Listed are 8 crystals that contain strontium with their net spin moment per atom, density of states near the Fermi level and degree of spin polarisation near the Fermi level, as calculated in VASP 6.6.1 with SCAN. The crystal structures had been relaxed with PBE beforehand. The mean atomic mass was not calculated but followed from the formula.

\begin{tabular}{lrrrr}
\hline
crystal & net moment per atom (μB) & DOS within 0.2 eV of the Fermi level (states/eV per atom) & mean atomic mass (u) & degree of spin polarisation (\%) \\
\hline
Sr2NbRuO6 (I4/m) & 0.1 & 0.312 & 46.5 & 100 \\
Sr2VO4 (I4/mmm) & 0.1 & 0.300 & 41.5 & 97 \\
Sr2RuSnO6 (C2/m) & 0.2 & 0.411 & 49.1 & 100 \\
Sr2RuSnO6 (P4/mmm) & 0.2 & 0.195 & 49.1 & 94 \\
Sr2CrO4 (I4/mmm) & 0.3 & 0.406 & 41.6 & 100 \\
BaSrFeBiSe6 (F-43m) & 0.4 & 0.507 & 96.4 & 25 \\
SrMnSi2 (I4/mmm) & 0.6 & 0.567 & 49.7 & 15 \\
SrMnPb2 (I4/mmm) & 1.0 & 0.502 & 139.2 & 16 \\
\hline
\end{tabular}

Where the net spin moment per atom was larger, the mean atomic mass was mostly higher too. Against this tendency, Sr2CrO4 had a larger net spin moment per atom than Sr2RuSnO6 (C2/m) (0.3 μB and 0.2 μB) but a lower mean atomic mass (41.6 u and 49.1 u). Averaged over the 5 crystals that contain oxygen, the net spin moment per atom was 0.2 μB. For the rest it was 0.7 μB.